Table of product of resistivity and mean free path and density for crystals of three elements

The table below gives the product of resistivity and mean free path and density of 12 crystals of three elements, which I calculated with r2SCAN in the unnamed code. Note on the table: the mean atomic mass is taken from the formula and is not a calculated quantity.

```
crystal   structure  resistivity × mean free path (×10⁻¹⁶ Ω m²)  mean atomic mass (u)  density (g/cm³)
WMoN         I4_1md                                       9.066                  97.9            13.57
WMoN2          Imm2                                       6.158                  77.0            12.61
HfTaMo4        Cmmm                                       9.155                 123.9            12.28
AlRu2W      Heusler                                       9.053                 103.2            12.14
TiTaAg2       P-6m2                                      11.765                 111.1            10.70
TaAl2Ru       I-4m2                                      13.979                  84.0             9.24
HfPdTe4       P-3m1                                      70.571                 132.6             7.39
Al3Cu2Ag     P4/mmm                                       9.298                  52.7             6.15
NbAl3Ni2     P4/mmm                                      12.623                  48.5             6.05
AlMoN2         P3m1                                      10.815                  37.7             5.63
Sc3AlCu2     P4/mmm                                      12.851                  48.2             4.50
LiTiS2        P-3m1                                      14.728                  29.7             3.11
```

HfPdTe4 has the largest product of resistivity and mean free path in the table, at 70.571 ×10⁻¹⁶ Ω m², and WMoN2 the smallest, at 6.158 ×10⁻¹⁶ Ω m². I see a general tendency for the density to decrease as the product of resistivity and mean free path increases.

TaAl2Ru and AlMoN2 go against this: TaAl2Ru has the larger product of resistivity and mean free path of the two (13.979 ×10⁻¹⁶ Ω m² against 10.815 ×10⁻¹⁶ Ω m²), yet its density is higher (9.24 g/cm³ against 5.63 g/cm³). HfTaMo4 and Al3Cu2Ag have nearly the same product of resistivity and mean free path (9.155 ×10⁻¹⁶ Ω m² and 9.298 ×10⁻¹⁶ Ω m²) but clearly different density (12.28 g/cm³ and 6.15 g/cm³).